A survey of minimum direct gap, surface energy and electron affinity in films with (11-20) faces that contain sulfur

This table gathers the minimum direct gap, surface energy and electron affinity of 14 films with (11-20) faces that contain sulfur, all computed at the PBE level with VASP.

\begin{tabular}{lrrrrr}
\hline
crystal & crystal structure & film & minimum direct gap (eV) & surface energy (J/m²) & electron affinity (eV) \\
\hline
MgCdS2(11-20) & P3m1 & 6.2 Å & 2.557 & 0.4 & 3.64 \\
SnPbSeS(11-20) & R3m & 6.4 Å & 0.864 & 0.4 & 3.90 \\
MgZn3Se2S2(11-20) & P3m1 & 6.0 Å & 2.407 & 0.4 & 3.55 \\
Zn4CdSeS4(11-20) & R3m & 5.9 Å & 2.221 & 0.3 & 3.81 \\
MgZn3SeS3(11-20) & R3m & 3.9 Å & 2.983 & 0.3 & 3.24 \\
Cd5Se4S(11-20) & R3m & 6.5 Å & 1.505 & 0.3 & 4.20 \\
MgZn4Se4S(11-20) & R3m & 4.0 Å & 2.431 & 0.2 & 3.45 \\
Zn5TeSe2S2(11-20) & R3m & 8.1 Å & 1.846 & 0.2 & 3.71 \\
Pb5TeS4(11-20) & R-3m & 8.6 Å & 1.341 & 0.2 & 3.37 \\
ZnCdSeS(11-20) & P3m1 & 6.1 Å & 1.986 & 0.2 & 3.94 \\
GaCuS2(11-20) & P3m1 & 7.6 Å & 0.839 & 0.2 & 4.31 \\
ZnHg4S5(11-20) & R3m & 6.2 Å & 1.090 & 0.2 & 4.63 \\
CdHgTeS(11-20) & R3m & 8.9 Å & 0.985 & 0.1 & 4.44 \\
Be2Cd2TeS3(11-20) & P3m1 & 5.9 Å & 1.903 & 0.0 & 3.78 \\
\hline
\end{tabular}

Among these crystals, MgZn3SeS3(11-20) has the largest minimum direct gap, at 2.983 eV, and GaCuS2(11-20) the smallest, at 0.839 eV. Where the electron affinity is larger, the minimum direct gap is generally smaller. The tendency does not hold everywhere. For Zn4CdSeS4(11-20), the electron affinity is 3.81 eV, above the 3.37 eV of Pb5TeS4(11-20), but the minimum direct gap of Zn4CdSeS4(11-20), 2.221 eV, is larger than that of Pb5TeS4(11-20), 1.341 eV. Similar electron affinities of 3.90 eV and 3.94 eV conceal a clear difference in minimum direct gap between SnPbSeS(11-20) and ZnCdSeS(11-20): 0.864 eV compared with 1.986 eV. Averaged over the 4 crystals that contain magnesium, the minimum direct gap is 2.595 eV. For the remainder, the average is 1.458 eV.